Indium-doped crystals and their substitution energy, distance to the site's neighbours and change in volume per atom

The table below lists substitution energy, distance to the site's neighbours and change in volume per atom for 6 indium-doped crystals, all calculated with optPBE-vdW in VASP.

\begin{tabular}{lrrrrr}
\hline
crystal & crystal structure & defect & substitution energy (eV) & mean distance to neighbours (Å) & change in volume (\%) \\
\hline
CuAgHgGeTe4 & I-4 & In-doped, cell of 32 atoms & -0.522 & 2.8381 & 0.951 \\
Y3SnC & Pm-3m & In-doped, cell of 40 atoms & 0.430 & 3.4591 & 0.133 \\
MgGa3Ni4 & R-3m & In-doped, cell of 32 atoms & 0.841 & 2.6261 & 1.697 \\
MgCu2SiS4 & Pmn2\_1 & In-doped, cell of 32 atoms & 0.925 & 2.4749 & 2.982 \\
ScVO4 & I4\_1/a & In-doped, cell of 24 atoms & 7.101 & 2.1049 & 5.551 \\
WO3 & P4/ncc & In-doped, cell of 32 atoms & 8.903 & 2.0802 & 6.808 \\
\hline
\end{tabular}

Between In-doped WO3, at 2.0802 Å, and In-doped Y3SnC, at 3.4591 Å, lie all other distances to the site's neighbours of the table. Sorted by change in volume per atom, the crystals fall in exactly the reverse order of their distances to the site's neighbours. Defect energies are given for neutral defects, with atoms exchanged with the pure elements.